**Crystals of space group Cmmm: Young's modulus, formation energy, maximum zone-centre phonon frequency without LO shift and longitudinal speed of sound**

Calculations with PET-OMat-S, run in UPET, provide the Young's modulus, formation energy, maximum zone-centre phonon frequency without LO shift and longitudinal speed of sound of the 13 crystals of space group Cmmm in the table below.

| crystal | Young's modulus (GPa) | formation energy (eV/atom) | max. phonon at Γ, no LO shift (cm⁻¹) | longitudinal speed of sound (km/s) |
|---|---|---|---|---|
| Ti3NiSi8 | 196 | -0.2632 | 398.59 | 7.8 |
| HfTi2CrN4 | 360 | -1.4308 | 614.96 | 7.5 |
| ZrHfV2N4 | 341 | -1.3502 | 657.22 | 7.1 |
| Al6Co2NiRu3 | 249 | -0.6333 | 359.58 | 6.7 |
| Al3Fe5 | 208 | -0.2483 | 388.95 | 6.2 |
| Al3Rh5 | 209 | -0.7429 | 358.18 | 5.8 |
| FeCoNi2 | 222 | -0.0417 | 295.24 | 5.8 |
| ZrHf2WN4 | 275 | -1.3418 | 537.88 | 5.8 |
| CoNiPd2 | 194 | 0.0508 | 254.06 | 4.9 |
| TaW5 | 313 | -0.0374 | 209.26 | 4.8 |
| MnFeNiPt | 208 | -0.1354 | 284.64 | 4.1 |
| Y2MgNiAg | 57 | -0.3711 | 207.11 | 4.0 |
| GaIn3 | 20 | 0.0251 | 126.23 | 2.7 |

As a rule, the Young's modulus is higher where the maximum zone-centre phonon frequency without LO shift is higher. Compare Ti3NiSi8 with TaW5: the maximum zone-centre phonon frequency without LO shift is 398.59 cm⁻¹ for Ti3NiSi8 and 209.26 cm⁻¹ for TaW5, while the Young's modulus is 196 GPa and 313 GPa. So the crystal with the higher maximum zone-centre phonon frequency without LO shift here has the lower Young's modulus. Although the maximum zone-centre phonon frequency without LO shift of TaW5 (209.26 cm⁻¹) almost equals that of Y2MgNiAg (207.11 cm⁻¹), their Young's moduli differ clearly: 313 GPa against 57 GPa. If we average over the 3 crystals that contain hafnium, we obtain a Young's modulus of 325 GPa. The remaining crystals give 188 GPa. Of all entries, HfTi2CrN4 has the highest Young's modulus, at 360 GPa, and GaIn3 the lowest Young's modulus, at 20 GPa.